Calculated elastic constant C11, elastic constant C12, Young's modulus and minimum optical phonon frequency of crystals of space group P-43m

Listed here are 10 crystals of space group P-43m with their elastic constant C11, elastic constant C12, Young's modulus and minimum optical phonon frequency, each obtained from a PET-OMAD-S calculation in UPET.

```
crystal    C11 (GPa)  C12 (GPa)  Young's modulus (GPa)  min. optical phonon at Γ (cm⁻¹)
ScB3N4           423        188                 339.50                           379.90
Mg4SnN4          227         61                 187.39                           188.44
Si7Sn            118         60                 105.65                            82.78
Zn3Cu3P4         131         80                  81.93                            61.36
In4AsP3           87         49                  77.40                            59.97
Ga4Sb3P           81         41                  76.01                            56.66
Al4Sb3P           84         44                  75.78                            67.27
TaCu3S4           93         16                  61.52                            85.03
In4Sb3P           64         39                  52.00                            41.53
Na2Mg3Te4         37         21                  16.67                            51.02
```

Ranked by minimum optical phonon frequency, ScB3N4 stands at the top with 379.90 cm⁻¹ and In4Sb3P at the bottom with 41.53 cm⁻¹. In general, the elastic constant C11 is higher where the minimum optical phonon frequency is higher, with some exceptions. The trend does not hold for TaCu3S4 and Zn3Cu3P4. Although TaCu3S4 has the higher minimum optical phonon frequency (85.03 cm⁻¹ against 61.36 cm⁻¹), its elastic constant C11 is lower: 93 GPa against 131 GPa. Going down the group in Al4Sb3P 67.27 cm⁻¹, Ga4Sb3P 56.66 cm⁻¹, In4Sb3P 41.53 cm⁻¹, the minimum optical phonon frequency decreases every time. Taking the 5 crystals that contain phosphorus separately, their mean minimum optical phonon frequency is 57.36 cm⁻¹, and that of the others 157.43 cm⁻¹.